## Crystals of space group Cmcm and their calculated Poisson's ratio, mean nearest-neighbour distance, transverse speed of sound and shear modulus

We collect here the Poisson's ratio, mean nearest-neighbour distance, transverse speed of sound and shear modulus of 8 crystals of space group Cmcm. Each value was computed with PET-MAD-S 1.6 using UPET.

| crystal | Poisson's ratio | mean nearest-neighbour distance (Å) | transverse speed of sound (km/s) | shear modulus (GPa) |
|---|---|---|---|---|
| YRe2GeC | 0.34 | 2.206 | 2.445 | 68.12 |
| NbCu | 0.38 | 2.597 | 2.216 | 43.04 |
| Na2AgSb | 0.24 | 2.941 | 1.872 | 15.34 |
| CsSrCl3 | 0.30 | 3.012 | 1.668 | 8.76 |
| CsYZnTe3 | 0.23 | 2.930 | 1.624 | 13.36 |
| TlCdI3 | 0.31 | 3.097 | 1.172 | 8.54 |
| Nb2MoN3 | 0.24 | 2.188 | 4.352 | 161.72 |
| Cs2LiBi | 0.25 | 3.355 | 1.180 | 6.03 |

The data show a tendency for the shear modulus and the mean nearest-neighbour distance to move in opposite directions. A crystal with a higher shear modulus mostly has a smaller mean nearest-neighbour distance. A counterexample is found in Na2AgSb and CsYZnTe3. With 15.34 GPa against 13.36 GPa, Na2AgSb has the higher shear modulus. With 2.941 Å against 2.930 Å, its mean nearest-neighbour distance is still larger than that of CsYZnTe3.